Calculations with PBEsol in VASP give the Young's modulus, volume per atom and elastic constant C44 shown here. The set holds 18 crystals of space group P4mm.

\begin{tabular}{lrrr}
\hline
crystal & Young's modulus (GPa) & volume per atom (Å³) & C44 (GPa) \\
\hline
Cs2Mg2SbP & 37.2 & 31.662 & 11.47 \\
BaPd2GeP & 114.8 & 19.684 & 52.11 \\
TiPbTeO2 & 95.2 & 19.129 & 21.03 \\
BaSrCu2S2F2 & 90.5 & 17.263 & 41.40 \\
Li2Cu2TeSe & 54.4 & 16.946 & 20.14 \\
TiTaAlRu & 176.8 & 15.629 & 80.15 \\
Ti2CuAu & 183.0 & 15.117 & 97.31 \\
Ti2CuAg & 161.7 & 15.106 & 92.42 \\
Ba2ZrTiO6 & 233.2 & 13.808 & 92.36 \\
TiAlIrRu & 273.1 & 13.795 & 122.51 \\
Ba2TiSnO6 & 232.9 & 13.515 & 99.68 \\
IrRuSiGe & 170.2 & 13.409 & 34.15 \\
CaTaNO2 & 159.0 & 13.064 & 59.72 \\
AlCuIrRu & 263.0 & 12.999 & 183.08 \\
WSeO6 & 165.8 & 12.994 & 39.81 \\
NiPdSi2 & 119.3 & 12.696 & 101.21 \\
MnFeNiPd & 201.4 & 12.480 & 107.97 \\
CoNi3Pt2Si6 & 192.7 & 12.398 & 118.99 \\
\hline
\end{tabular}

In most cases, the Young's modulus is higher when the elastic constant C44 is higher. This is a tendency, not a law. Not every crystal fits. NiPdSi2 has a higher elastic constant C44 than TiTaAlRu (101.21 GPa against 80.15 GPa), but a lower Young's modulus (119.3 GPa against 176.8 GPa). By elastic constant C44, Ba2TiSnO6 and NiPdSi2 are almost equal (99.68 GPa and 101.21 GPa). By Young's modulus, they are not: 232.9 GPa against 119.3 GPa. At the top of the range is TiAlIrRu, with the highest Young's modulus: 273.1 GPa. At the bottom is Cs2Mg2SbP, with 37.2 GPa. Group the crystals by whether they contain aluminium. There are 3 that do, with a mean Young's modulus of 237.6 GPa. The others have a mean of 147.4 GPa. Calculations of this kind do not show whether all of these crystals can be made. Some exist only on paper.